Calculated minimum direct gap and layer spacing of sheets that contain selenium

This entry covers 8 sheets that contain selenium. Their minimum direct gap and layer spacing were calculated with r2SCAN+D3(BJ), using VASP.

```
crystal                         form  minimum direct gap (eV)  layer spacing (Å)
BiSbTe2Se    turned 180°, Te over Sb                    0.758            10.3202
Bi2TeSe2                    2 layers                    1.098             9.9705
ZrHfSe3S                    2 layers                    0.877             6.1537
GaTlTeSe                    2 layers                    0.736             8.4266
Al8Te2Se3S3                 2 layers                    1.621             8.3029
ZrHf3Se8                    2 layers                    0.858             6.2145
GaInTeSe                    3 layers                    1.037             8.4630
W2SnSe2S4                   2 layers                    0.634             6.2492
```

Al8Te2Se3S3 has the largest minimum direct gap in the table, at 1.621 eV. W2SnSe2S4 has the smallest, at 0.634 eV. In this set, the layer spacing does not follow the minimum direct gap in any clear way.